Below are 7 crystals that contain gallium. Their formation energy, mean nearest-neighbour distance and minimum direct gap were calculated with LDA. The program was VASP 6.6.1.

| crystal | structure | formation energy (eV/atom) | mean nearest-neighbour distance (Å) | minimum direct gap (eV) |
|---|---|---|---|---|
| Ga2In3As2P3 | Imm2 | -0.248 | 2.455 | 0.329 |
| Al3Ga5As5P3 | P3m1 | -0.399 | 2.389 | 0.890 |
| La2AlGaSe6 | C2/m | -1.219 | 2.560 | 0.259 |
| AlGa5AsP5 | Cm | -0.274 | 2.297 | 0.908 |
| AlGa4In3P8 | R3m | -0.328 | 2.372 | 0.959 |
| Sr2NbGaO6 | P4/mmm | -3.099 | 2.080 | 1.428 |
| AlGaAg2O4 | R-3m | -1.934 | 1.971 | 2.497 |

- As a rule, a larger minimum direct gap goes with a smaller mean nearest-neighbour distance in this table.
- The tendency does not hold for AlGa4In3P8 and AlGa5AsP5. The minimum direct gap of AlGa4In3P8 is 0.959 eV, that of AlGa5AsP5 is 0.908 eV. The mean nearest-neighbour distance of AlGa4In3P8 is 2.372 Å, that of AlGa5AsP5 is 2.297 Å, so it is larger for AlGa4In3P8.
- No crystal in the table has a minimum direct gap above that of AlGaAg2O4, which is 2.497 eV. No crystal has one below that of La2AlGaSe6, which is 0.259 eV.